### Formation energy and density for a set of crystals of space group Ama2 that contain selenium

For 10 crystals of space group Ama2 that contain selenium, the table gives the formation energy and density. These are calculated values, obtained with MACE-MPA-0 in MACE.

| crystal | formation energy (eV/atom) | density (g/cm³) |
|---|---|---|
| CdCu2SiSe4 | -0.281 | 5.1 |
| Ag2GePbSe4 | -0.292 | 6.5 |
| MgAg2GeSe4 | -0.369 | 4.8 |
| CdAg2SiSe4 | -0.376 | 5.2 |
| Ga4TeSeS2 | -0.390 | 4.6 |
| GaInAg2Se4 | -0.393 | 5.4 |
| SnPb2Se4 | -0.453 | 6.5 |
| In2CdTe2Se2 | -0.486 | 5.3 |
| AlInAg2Se4 | -0.499 | 5.1 |
| In2CdSe4 | -0.578 | 5.1 |

In this table the density and the formation energy show no clear relation to each other.